Below are 10 crystals that contain aluminium with their formation energy and mean nearest-neighbour distance. We computed them with PBEsol, using the unnamed code.

| crystal | structure | formation energy (eV/atom) | mean nearest-neighbour distance (Å) |
|---|---|---|---|
| Al3GaTe4 | I-42m | -0.1115 | 2.8079 |
| AlGaAg2S4 | Ama2 | -0.5608 | 2.2971 |
| Al3AsP2 | Imm2 | -0.5283 | 2.3812 |
| Al2Ga4In2As5N3 | Pm | -0.2069 | 2.1385 |
| Al3Ni2Cu3 | P4mm | -0.2250 | 2.4615 |
| AlAuSe2 | I-42d | -0.4342 | 2.4538 |
| AlGaIn4Sb6 | P3m1 | -0.0609 | 2.7469 |
| AlNiCu2 | Heusler | -0.2277 | 2.4712 |
| ZnAl2SiO6 | P4/mmm | -1.3489 | 1.9039 |
| Al4AsPS3 | P-6m2 | -0.4847 | 2.4117 |

The formation energy is highest for AlGaIn4Sb6, with -0.0609 eV/atom, and lowest for ZnAl2SiO6, with -1.3489 eV/atom. A higher formation energy tends to go with a larger mean nearest-neighbour distance. Al2Ga4In2As5N3 and AlAuSe2 break the trend. With -0.2069 eV/atom, the formation energy of Al2Ga4In2As5N3 is higher than the -0.4342 eV/atom of AlAuSe2. The mean nearest-neighbour distance of Al2Ga4In2As5N3 is smaller, though: 2.1385 Å against 2.4538 Å.